We calculated the electron affinity and minimum direct gap of 10 single layers with PBEsol+D3, using GPAW, and collected the results in the table. The structures used here come from an earlier relaxation with PBEsol, a different method.

| crystal | electron affinity (eV) | minimum direct gap (eV) |
|---|---|---|
| PbP | 4.5 | 0.671 |
| As2Te3 | 3.7 | 0.971 |
| As2Se3 | 3.8 | 1.629 |
| GeP | 3.8 | 1.816 |
| SiP | 3.8 | 1.824 |
| As2S3 | 3.8 | 2.213 |
| CaMg2I6 | 2.7 | 3.807 |
| As2O3 | 1.9 | 4.187 |
| CaMg2Br6 | 2.8 | 4.703 |
| CaMg2Cl6 | 2.9 | 5.546 |

As a rule, the larger the electron affinity, the smaller the minimum direct gap, though not without exceptions. Not every pair follows this. For SiP and As2Te3 the electron affinity is 3.8 eV and 3.7 eV, and the minimum direct gap is 1.824 eV and 0.971 eV, so SiP has the larger electron affinity but the larger minimum direct gap. PbP has the largest electron affinity, 4.5 eV, and As2O3 the smallest, 1.9 eV. Take the 3 crystals that contain phosphorus. Their mean electron affinity is 4.0 eV, against 3.1 eV for the others.